Elemental crystals, computed shear modulus, Poisson's ratio, elastic constant C44 and Debye temperature

Listed here are 9 elemental crystals together with their shear modulus, Poisson's ratio, elastic constant C44 and Debye temperature, each calculated with SevenNet-0 in SevenNet.

| crystal | structure | shear modulus (GPa) | Poisson's ratio | C44 (GPa) | elastic Debye temperature (K) |
|---|---|---|---|---|---|
| Ir | fcc | 64.70 | 0.40 | 86.84 | 237.31 |
| Pt | fcc | 47.04 | 0.41 | 78.79 | 203.66 |
| Pd | fcc | 44.51 | 0.38 | 72.93 | 266.11 |
| Ta | bcc | 10.81 | 0.47 | 6.44 | 104.73 |
| Ge | diamond | 11.52 | 0.38 | 10.39 | 176.02 |
| Ni | fcc | 83.36 | 0.34 | 116.90 | 459.06 |
| Si | diamond | 51.12 | 0.28 | 57.89 | 573.86 |
| Au | fcc | 7.97 | 0.47 | 9.00 | 86.04 |
| Sb | Pm-3m | 23.89 | 0.28 | 11.99 | 200.88 |

- There is a general tendency for the shear modulus to be higher in crystals whose Debye temperature is higher.
- Pd and Ir run against this tendency. Pd has the higher Debye temperature of the two (266.11 K against 237.31 K), yet its shear modulus is lower (44.51 GPa against 64.70 GPa).
- Of the crystals in the table, Si has the highest Debye temperature (573.86 K) and Au the lowest (86.04 K).